For 7 crystals that contain yttrium, the effective hole mass and band gap were computed with PBEsol using Quantum ESPRESSO 7.5, and the results are given in the table. The crystal structures were relaxed beforehand with PBE. The mean atomic mass is not a calculated result but follows directly from the chemical formula. With PBEsol, calculated band gaps tend to fall below the measured values.

```
crystal	hole mass (mₑ)	mean atomic mass (u)	band gap (eV)
YSc3InN5 (R3m)	0.402	40.86	0.5
YScGaN3 (P3m1)	0.618	40.93	0.8
YAl2InN4 (P3m1)	0.648	39.21	1.3
YNbO4 (P-4m2)	1.439	40.97	1.7
LaY2NbO7 (Cmcm)	1.916	47.42	3.0
Y3NbO7 (Cmcm)	2.002	42.87	2.9
YTaO4 (I-4m2)	2.918	55.64	2.5
```

- A larger band gap tends to go with a larger effective hole mass, although the relation is not strict.
- Compared with YTaO4, LaY2NbO7 has a larger band gap (3.0 eV versus 2.5 eV) but a smaller effective hole mass (1.916 mₑ versus 2.918 mₑ), contrary to the general pattern.
- Separating the 4 crystals that contain oxygen from the rest gives mean band gap values of 2.5 eV and 0.9 eV respectively.
- Values of the band gap extend from 3.0 eV in the case of LaY2NbO7 to 0.5 eV in the case of YSc3InN5.